The table below contains 12 crystals of space group I-4m2. For each of them it gives the lattice parameter c and basal-plane product of resistivity and mean free path, which were calculated with PBE using VASP.

| crystal | c (Å) | basal-plane product of resistivity and mean free path (×10⁻¹⁶ Ω m²) |
|---|---|---|
| FeCoNi2 | 6.9507 | 7.582 |
| TiSiN | 6.9666 | 13.721 |
| FeCoPd2 | 7.5306 | 9.009 |
| FeCoPt2 | 7.6319 | 10.167 |
| TiAlN | 8.1257 | 10.458 |
| HfPtRuSi2 | 9.9239 | 16.438 |
| TiNiRuSi2 | 9.9290 | 14.598 |
| HfNiRuSi2 | 9.9293 | 16.381 |
| ZrPdRuSi2 | 10.0616 | 16.327 |
| ZrNiPtSi2 | 10.1056 | 12.604 |
| NbNiRuSi2 | 10.1280 | 16.037 |
| ZrNiMoSi2 | 10.6049 | 17.877 |

Looking at the lattice parameter c and the basal-plane product of resistivity and mean free path side by side, the two tend to rise together. Not every pair follows the trend. ZrNiPtSi2, whose lattice parameter c is larger than that of HfPtRuSi2 (10.1056 Å versus 9.9239 Å), has a basal-plane product of resistivity and mean free path of 12.604 ×10⁻¹⁶ Ω m², which is smaller than the 16.438 ×10⁻¹⁶ Ω m² found for HfPtRuSi2. Consider FeCoNi2 7.582 ×10⁻¹⁶ Ω m², FeCoPd2 9.009 ×10⁻¹⁶ Ω m², FeCoPt2 10.167 ×10⁻¹⁶ Ω m². Here a single element moves down its group, and the basal-plane product of resistivity and mean free path goes up with every step. If the table is split into the 8 crystals that contain silicon and the rest, the mean basal-plane product of resistivity and mean free path is 15.498 ×10⁻¹⁶ Ω m² for the first group and 9.304 ×10⁻¹⁶ Ω m² for the second.